Density and mean nearest-neighbour distance across a set of crystals that contain cobalt

For 12 crystals that contain cobalt, we calculated the density and mean nearest-neighbour distance with MACE-MPA-0, running MACE 0.3.16. Here is what came out. The mean atomic mass needs no calculation, since the formula fixes it.

\begin{tabular}{lrrrr}
\hline
crystal & structure & density (g/cm³) & mean nearest-neighbour distance (Å) & mean atomic mass (u) \\
\hline
Mg2Co3Pd3C2 & P-4m2 & 7.7 & 2.1066 & 57 \\
CoRu2W & P-6m2 & 13.4 & 2.6069 & 111 \\
CoNiPdRu & Pmmm & 10.4 & 2.5996 & 81 \\
FeCo7 & P4/mmm & 8.8 & 2.4755 & 59 \\
MnCoAs & Pmm2 & 8.0 & 2.3828 & 63 \\
ZrCo2H4 & I4\_1/a & 6.7 & 1.7046 & 30 \\
CoPt3 & Cu3Au type & 18.2 & 2.7492 & 161 \\
Al4CoNi & I422 & 4.5 & 2.4559 & 38 \\
GaCoRe2 & Heusler & 15.3 & 2.6063 & 125 \\
CoIr2 & CdI2 type & 18.1 & 2.6066 & 148 \\
CoRh & C2/m & 10.5 & 2.5664 & 81 \\
Li6CoCl8 & Fm-3m & 2.3 & 2.5268 & 26 \\
\hline
\end{tabular}

The mean nearest-neighbour distance ranges from 1.7046 Å for ZrCo2H4 up to 2.7492 Å for CoPt3. As a rough rule here, the larger the mean nearest-neighbour distance, the higher the mean atomic mass. The trend does not hold for Li6CoCl8 compared with Mg2Co3Pd3C2. With 2.5268 Å against 2.1066 Å, Li6CoCl8 has the larger mean nearest-neighbour distance, but its mean atomic mass of 26 u is lower than that of Mg2Co3Pd3C2, which is 57 u.